For 18 crystals that contain gallium, the formation energy and Debye temperature were calculated with PET-OMat-S+D3(BJ) using UPET. The results are given in the table below.

```
crystal,structure,formation energy (eV/atom),elastic Debye temperature (K)
GaSb,zinc blende,-0.0872,254.1
Ga4InSbAs4,R3m,-0.1960,273.5
Ga3SbAsP,Imm2,-0.2150,306.4
AlGaCuAgTe4,I-4,-0.2159,192.7
Al2GaInSbAsP2,Cm,-0.2347,292.6
GaInN2,P3m1,-0.2594,477.2
AlGa2In2P5,R3m,-0.3212,363.7
Ga2AsP,R3m,-0.3365,362.9
Ga5InP6,P3m1,-0.3425,380.8
Al3Ga3As5P,P3m1,-0.3728,363.4
AlGa3In4N8,Pm,-0.3811,481.4
AlGa2AsP2,Cm,-0.4155,404.9
Ga3InN4,P-4m2,-0.4394,536.2
AlGa3Ru2,C2,-0.4813,435.8
Al2GaIn2N5,Cm,-0.7129,564.8
ScAl2Ga2InN6,Cm,-0.9789,581.3
Sc3Ga2InN6,C2,-1.0495,645.0
Sc2Al2GaInN6,Cm,-1.1648,525.9
```

The Debye temperature ranged from 192.7 K for AlGaCuAgTe4 to 645.0 K for Sc3Ga2InN6. The Debye temperature tended to be lower where the formation energy was higher, with some exceptions. The trend was broken by GaInN2 and Al3Ga3As5P: although the formation energy was higher for GaInN2 (−0.2594 eV/atom) than for Al3Ga3As5P (−0.3728 eV/atom), the Debye temperature of GaInN2 was higher, at 477.2 K against 363.4 K. Calculations of this kind do not show whether all of these crystals can be made, and some of them exist only on paper.